**Density, formation energy and mean nearest-neighbour distance for a set of crystals of space group C2/m**

UPET was used to compute the density, formation energy and mean nearest-neighbour distance of 12 crystals of space group C2/m with PET-OMAD-S. The table collects the results. No calculation went into the mean atomic mass. The formula determines it.

| crystal | density (g/cm³) | formation energy (eV/atom) | mean atomic mass (u) | mean nearest-neighbour distance (Å) |
|---|---|---|---|---|
| RbYAl8 | 3.0 | -0.0445 | 39 | 2.74 |
| Ge4Te3Se | 6.3 | -0.1235 | 94 | 2.86 |
| Li2Au5 | 14.9 | -0.2628 | 143 | 2.72 |
| Cd5Te4Se | 7.3 | -0.2983 | 115 | 2.90 |
| Mg2HgC3N6 | 4.4 | -0.3162 | 31 | 1.49 |
| Ta2NbW2C5 | 13.7 | -0.3284 | 88 | 2.17 |
| ZrTiSn2S8 | 4.0 | -0.8908 | 53 | 2.48 |
| ScBN2 | 3.9 | -1.2453 | 21 | 1.65 |
| Sc2Al3GaN6 | 4.7 | -1.3620 | 27 | 2.07 |
| ZrHf2CN2 | 11.4 | -1.6967 | 81 | 2.25 |
| ZrTi3N4 | 6.1 | -1.9270 | 36 | 2.10 |
| ZrTi6N7 | 5.8 | -1.9399 | 34 | 2.09 |

Li2Au5 has the highest density in the table, at 14.9 g/cm³. RbYAl8 has the lowest, at 3.0 g/cm³. Crystals with a higher density mostly have a higher mean atomic mass as well. The rule is not strict, though.

Sc2Al3GaN6 and RbYAl8 go against the trend. The density is 4.7 g/cm³ for Sc2Al3GaN6 and 3.0 g/cm³ for RbYAl8. But the mean atomic mass is 27 u for Sc2Al3GaN6 and 39 u for RbYAl8, so it is lower for Sc2Al3GaN6. RbYAl8 has the heavier atoms, but it is still less dense than Sc2Al3GaN6. Density is the mean atomic mass over the volume per atom. The volume per atom of RbYAl8 is 21.34 Å³, and that of Sc2Al3GaN6 is 9.46 Å³. The larger volume decides the matter. Split the table in two. The 3 crystals that contain carbon average 9.8 g/cm³ in density, the rest 6.2 g/cm³.